This table covers 18 crystals of space group Immm that contain carbon. Their volume per atom and lattice parameter b come from PBEsol calculations run in Quantum ESPRESSO 7.5.

| crystal | volume per atom (Å³) | b (Å) |
|---|---|---|
| Ta2CrC3 | 10.3 | 4.3679 |
| NbV2C3 | 9.5 | 4.2606 |
| HfNb2C3 | 11.4 | 4.4996 |
| Hf2NbC3 | 11.8 | 4.5477 |
| TiNb2C3 | 10.7 | 4.4024 |
| Ta2VC3 | 10.3 | 4.3616 |
| Sc3RuC4 | 11.2 | 4.4662 |
| ZrHf2C3 | 12.4 | 4.6296 |
| Ti4VCN4 | 9.2 | 4.1829 |
| Sc3FeC4 | 10.8 | 4.2989 |
| TiTa2C3 | 10.6 | 4.3975 |
| ZrHf4C5 | 12.3 | 4.6188 |
| Zr2Hf3CN4 | 11.7 | 4.5385 |
| Sc3NiC4 | 10.8 | 4.3256 |
| Nb2VC3 | 10.3 | 4.3662 |
| Sc3CoC4 | 10.8 | 4.2880 |
| Ta3V2C5 | 10.2 | 4.3440 |
| LiC | 11.4 | 4.8055 |

The volume per atom ranges from 9.2 Å³ for Ti4VCN4 to 12.4 Å³ for ZrHf2C3. The volume per atom and the lattice parameter b mostly rise together across the table. The tendency fails for Sc3FeC4 and Ta2CrC3. Although Sc3FeC4 has the larger volume per atom, 10.8 Å³ against 10.3 Å³, its lattice parameter b of 4.2989 Å is smaller than the 4.3679 Å of Ta2CrC3. Split by whether they contain zirconium, the crystals differ in mean volume per atom: 12.1 Å³ for those 3, 10.6 Å³ for the others.